This table covers 10 crystals of space group P-31m. Their volume per atom, lattice parameter c and maximum zone-centre phonon frequency without LO shift come from SevenNet-0 calculations run in SevenNet.

```
crystal   volume per atom (Å³)  c (Å)  max. phonon at Γ, no LO shift (cm⁻¹)
SrBi2Se6                  32.7  5.878                                 153.9
Sn6O                      23.4  5.466                                 191.4
Cu2SnF6                   13.3  4.941                                 390.6
Au5Pb2O6                  16.5  6.514                                 450.4
Ta6CN2                    13.7  4.983                                 542.8
Nb6CN2                    14.0  5.026                                 543.6
V6CN2                     10.7  4.571                                 578.8
NiSb2O6                   11.8  4.526                                 617.1
Nb6C5S                    12.4  5.560                                 630.4
ZrGe2O6                   10.8  4.620                                 701.5
```

Crystals with a larger volume per atom mostly have a lower maximum zone-centre phonon frequency without LO shift. Compare Nb6CN2 with Cu2SnF6: the volume per atom is 14.0 Å³ against 13.3 Å³, while the maximum zone-centre phonon frequency without LO shift is 543.6 cm⁻¹ against 390.6 cm⁻¹, so Nb6CN2 has the higher maximum zone-centre phonon frequency without LO shift despite the larger volume per atom. The highest maximum zone-centre phonon frequency without LO shift in the table belongs to ZrGe2O6, at 701.5 cm⁻¹, and the lowest to SrBi2Se6, at 153.9 cm⁻¹. The maximum zone-centre phonon frequency without LO shift decreases step by step along V6CN2 578.8 cm⁻¹, Nb6CN2 543.6 cm⁻¹, Ta6CN2 542.8 cm⁻¹, where only one element changes down a group.